## Calculated band gaps: crystals that contain selenium

The following 8 crystals that contain selenium are listed with their band gaps, as calculated in VASP with TPSS. All crystal structures come from a prior relaxation with r2SCAN. Mean atomic masses are taken from the formulas, not from the calculations.

```
crystal,mean atomic mass (u),band gap (eV)
PdSe2 (Pa-3),88.12,0.00
Cd4SnSe5 (R-3m),96.32,0.00
Hg3TeSeS (Imm2),140.07,0.00
In4GeSb2Se (I-42m),106.80,0.00
Mg2CdWSe6 (Imm2),81.87,0.27
ZnIn2Se4 (Aem2),87.27,1.10
Zn8Se5S3 (R3m),63.38,1.57
NaYSe2 (R-3m),67.46,1.95
```

Band gap and mean atomic mass tend to move in opposite directions: where band gap is larger, mean atomic mass is mostly lower. One exception: ZnIn2Se4, with band gap 1.10 eV, has a mean atomic mass of 87.27 u, while Mg2CdWSe6, with band gap 0.27 eV, has 81.87 u. So ZnIn2Se4 has the larger band gap but its mean atomic mass is higher.